Computed formation energy, density and mean nearest-neighbour distance for crystals that contain nitrogen

Using PET-OMat-S in UPET, we calculated the formation energy, density and mean nearest-neighbour distance of 15 crystals that contain nitrogen, and the results are listed below. Mean atomic mass needs no calculation of the crystal. It is fixed by the formula.

| crystal | structure | formation energy (eV/atom) | density (g/cm³) | mean nearest-neighbour distance (Å) | mean atomic mass (u) |
|---|---|---|---|---|---|
| Zr2Hf4CN5 | Cm | -1.70 | 11.30 | 2.26 | 81.54 |
| ZrTaNbN3 | Amm2 | -1.32 | 10.05 | 2.21 | 67.85 |
| HfNb2N3 | P4/mmm | -1.23 | 9.95 | 2.20 | 67.72 |
| TaW3N4 | P-3m1 | -0.48 | 15.62 | 2.19 | 98.56 |
| Sc2GaInN4 | Cm | -0.87 | 5.92 | 2.18 | 41.31 |
| Zr3N4 | R-3m | -1.58 | 6.30 | 2.16 | 47.10 |
| RuMoN2 | P-3m1 | 0.04 | 9.42 | 2.16 | 56.26 |
| Ti4VN5 | R-3m | -1.63 | 5.50 | 2.11 | 31.24 |
| Ti2CrC2N | I4mm | -0.81 | 5.38 | 2.09 | 30.96 |
| VCr3N4 | Pmmm | -0.59 | 6.23 | 2.05 | 32.87 |
| Cr7WN8 | P3m1 | -0.54 | 8.05 | 2.01 | 41.24 |
| Al5GaAsPN4 | P3 | -0.75 | 3.61 | 1.99 | 30.55 |
| In2B2SbAsN2 | R3m | 0.01 | 6.00 | 1.87 | 59.49 |
| Si3Pb3N8 | R3 | 0.21 | 7.32 | 1.85 | 58.42 |
| GaB2AsN2 | P3m1 | -0.06 | 5.07 | 1.79 | 32.38 |

At the top end of the formation energy range sits Si3Pb3N8 with 0.21 eV/atom, and at the bottom end sits Zr2Hf4CN5 with -1.70 eV/atom. A higher formation energy mostly comes with a smaller mean nearest-neighbour distance in this table, though not in every case. Exceptions exist. Take RuMoN2: its formation energy, 0.04 eV/atom, is higher than that of Al5GaAsPN4, -0.75 eV/atom. Yet its mean nearest-neighbour distance, 2.16 Å, is larger than that of Al5GaAsPN4, 1.99 Å. On average, the formation energy is -1.53 eV/atom for the 3 crystals that contain zirconium, and -0.56 eV/atom for the others.